The table below lists the electron affinity and minimum direct gap of 6 films that contain lead, all calculated with rSCAN in VASP 6.6.1. Before these calculations, the structures had been relaxed with a different method, PBE.

| crystal | crystal structure | film | electron affinity (eV) | minimum direct gap (eV) |
|---|---|---|---|---|
| BaPbSeS(11-20) | R3m | 9.0 Å | 2.122 | 2.43 |
| PbS(110) | rock salt | 8.5 Å | 3.261 | 1.72 |
| Pb5Se4S(100) | Immm | 8.7 Å | 3.646 | 1.38 |
| PbSe(110) | rock salt | 17.6 Å | 3.840 | 1.05 |
| SiPbC2(11-20) | P3m1 | 3.4 Å | 4.268 | 0.92 |
| Pb5SeS4(010) | C2/m | 6.4 Å | 4.316 | 0.47 |

The crystal that comes first by minimum direct gap comes last by electron affinity, and so on down the list without exception.